### Films that contain sulfur: band gap, ionisation energy and electron affinity

Calculated values (r2SCAN+D4, the unnamed code) of the band gap, ionisation energy and electron affinity are tabulated for 6 films that contain sulfur. Relaxation of the structures had been done with r2SCAN in advance.

```json
[
  {"crystal": "Cd3SeS2(11-20)", "crystal structure": "P-3m1", "film": "7.7 Å", "band gap (eV)": 0.6, "ionisation energy (eV)": 5.351, "electron affinity (eV)": 4.74},
  {"crystal": "ZnCd2S3(100)", "crystal structure": "C2", "film": "12.0 Å", "band gap (eV)": 2.2, "ionisation energy (eV)": 6.292, "electron affinity (eV)": 4.14},
  {"crystal": "Be4CdSe2S3(11-20)", "crystal structure": "R3m", "film": "5.4 Å", "band gap (eV)": 2.9, "ionisation energy (eV)": 6.379, "electron affinity (eV)": 3.49},
  {"crystal": "Zn2BeSe2S(11-20)", "crystal structure": "P3m1", "film": "5.7 Å", "band gap (eV)": 2.6, "ionisation energy (eV)": 6.173, "electron affinity (eV)": 3.62},
  {"crystal": "MgZn4S5(100)", "crystal structure": "Imm2", "film": "7.6 Å", "band gap (eV)": 3.2, "ionisation energy (eV)": 6.399, "electron affinity (eV)": 3.20},
  {"crystal": "MgS2(11-20)", "crystal structure": "R-3m", "film": "10.0 Å", "band gap (eV)": 1.4, "ionisation energy (eV)": 5.188, "electron affinity (eV)": 3.78}
]
```

The band gap of MgZn4S5(100), 3.2 eV, is the largest band gap in the table. At the other end stands Cd3SeS2(11-20) with 0.6 eV. A tendency is seen for the band gap to be smaller in crystals whose electron affinity is larger. Against the tendency, the band gap of ZnCd2S3(100) is larger than that of MgS2(11-20) (2.2 eV against 1.4 eV), although ZnCd2S3(100) has the larger electron affinity (4.14 eV against 3.78 eV). Averaged over the 3 crystals that contain zinc, the band gap is 2.7 eV. Over the remaining crystals it is 1.6 eV.